Listed here are 8 point defects in crystals that contain tungsten together with their density of states near the Fermi level and change in volume per atom, which were obtained from PBEsol calculations in VASP.

| crystal | crystal structure | defect | DOS within 0.4 eV of the Fermi level (states/eV per atom) | change in volume (%) |
|---|---|---|---|---|
| WMo3N4 | P-6m2 | 6.25% S | 0.4 | 2.772 |
| ReW3O12 | P4/mmm | H-doped, cell of 32 atoms | 0.2 | −0.378 |
| NiWP | P-62m | S-doped, cell of 27 atoms | 0.6 | −0.016 |
| W2C | P-31m | S-doped, cell of 27 atoms | 0.6 | 2.975 |
| TaWMo2P4 | Amm2 | 25% S | 0.5 | −0.183 |
| Ru3WO8 | R-3 | 6.25% F | 0.6 | 0.877 |
| WSi2 | I4/mmm | 10% Sn, +2% biaxial strain in the (001) plane | 0.1 | 2.092 |
| TaVWN3 | P-6 | 25% Nb | 0.6 | −0.059 |

Within this set, the density of states near the Fermi level does not follow the change in volume per atom in any obvious way.